Calculated substitution energy and density of states near the Fermi level of chromium-doped crystals

For this screening we calculated the substitution energy and density of states near the Fermi level of 14 chromium-doped crystals using PBE as implemented in VASP, and the results are collected in the table.

| crystal | crystal structure | defect | substitution energy (eV) | DOS within 0.4 eV of the Fermi level (states/eV per atom) |
|---|---|---|---|---|
| ZrV2 | cubic Laves | Cr-doped, cell of 24 atoms | -0.230 | 1.708 |
| V6FeNi | Pm-3 | Cr-doped, cell of 32 atoms | 0.726 | 1.067 |
| FePd | R-3m | Cr-doped, cell of 32 atoms | 0.886 | 1.055 |
| MnPt3 | Cu3Au type | Cr-doped, cell of 32 atoms | 0.462 | 0.881 |
| Mo5Si3 | P6_3/mcm | Cr-doped, cell of 32 atoms | 0.498 | 0.827 |
| VFeCoGe | F-43m | Cr-doped, cell of 32 atoms | 0.658 | 0.677 |
| V2H | C2/m | Cr-doped, cell of 36 atoms | 0.180 | 0.671 |
| W2Mo5 | C2/m | Cr-doped, cell of 28 atoms | 0.363 | 0.613 |
| SrFeCO2 | P4/mmm | Cr-doped, cell of 30 atoms | -1.398 | 0.415 |
| Ti6CN5 | Cmmm | Cr-doped, cell of 24 atoms | 2.743 | 0.410 |
| IrWO4 | Cmmm | Cr-doped, cell of 24 atoms | -0.374 | 0.374 |
| TaSiC2 | P6_3mc | Cr-doped, cell of 32 atoms | 0.601 | 0.354 |
| Nb3B2 | P4/mbm | Cr-doped, cell of 30 atoms | 1.360 | 0.331 |
| WSiGe | I4mm | Cr-doped, cell of 27 atoms | 0.127 | 0.225 |

Among these crystals, Cr-doped Ti6CN5 has the highest substitution energy, at 2.743 eV, while Cr-doped SrFeCO2 has the lowest substitution energy, at -1.398 eV. Across this set, knowing the density of states near the Fermi level of a crystal says little about its substitution energy. The density of states near the Fermi level hardly separates Cr-doped SrFeCO2 from Cr-doped Ti6CN5 (0.415 states/eV per atom against 0.410 states/eV per atom), while the substitution energy does, at -1.398 eV and 2.743 eV.